## Change in volume per atom and maximum atomic spin moment of point defects in crystals that contain iron

Below you'll find 13 point defects in crystals that contain iron with their change in volume per atom and maximum atomic spin moment. These are calculated values. The method was r2SCAN, run in VASP.

```
crystal    crystal structure                      defect  change in volume (%)  max. spin moment of an atom (μB)
InFeO3                   R3c                    12.5% Cd                   1.6                             4.127
FePd3             Cu3Au type                      25% Mn                   0.7                             4.119
Fe3Ge             Cu3Au type  Ni-doped, cell of 32 atoms                  -0.3                             2.728
FeCo2O4                 Imma                      25% Mn                   2.2                             4.377
KFeCl4                P2_1/c  Se-doped, cell of 24 atoms                  -0.1                             3.906
Ba2NbFeO6             P4/mmm                    4.17% Cl                   4.8                             3.895
Fe                       bcc                    6.25% Pd                   2.2                             2.824
Sr2FeClO3             P4/nmm                     16.7% N                  -0.2                             3.975
FeF3                    R-3c   O-doped, cell of 32 atoms                  -0.5                             4.327
Fe2Co3Pt3              P-4m2                      25% Cu                   0.2                             3.271
GaFe               CsCl type  Pb-doped, cell of 32 atoms                   5.5                             2.557
LaFe4Sb12               Im-3                      25% Co                  -0.7                             0.105
FeNi3             Cu3Au type  Au-doped, cell of 32 atoms                   1.8                             3.190
```

Pb-doped GaFe comes out with the largest change in volume per atom, 5.5 %. At the other end is LaFe4Sb12 with 25% Co, with -0.7 %. I see no clear relation between change in volume per atom and maximum atomic spin moment in this table.